This table covers band gap, volume per atom and density for 8 crystals of space group Cmc2_1. The numbers come from calculations. They were run in GPAW with r2SCAN. The mean atomic mass comes straight from the chemical formula. It is not part of the calculations.

```
crystal,mean atomic mass (u),band gap (eV),volume per atom (Å³),density (g/cm³)
BaSrCuP2,70,0.00,27.384,4.250
Pd2As,96,0.00,15.791,10.087
Cs2Te3,130,0.77,46.730,4.610
Ga2InAs3,80,0.65,24.564,5.397
Cs2S3,72,1.66,35.001,3.435
Si3Ge2C,40,1.08,16.871,3.962
Cs2Se3,101,1.05,38.938,4.288
Pt4Si3Ge,117,0.00,15.497,12.553
```

Compare the density with the band gap. Crystals with a higher density mostly have a smaller band gap. This is a tendency, not a rule. Not every pair fits. Cs2Te3 has the higher density, 4.610 g/cm³ compared with 4.250 g/cm³ for BaSrCuP2. Its band gap, 0.77 eV, is larger than the 0.00 eV of BaSrCuP2. Group the crystals by whether they contain caesium. The 3 that do average 1.16 eV in band gap. The others average 0.35 eV.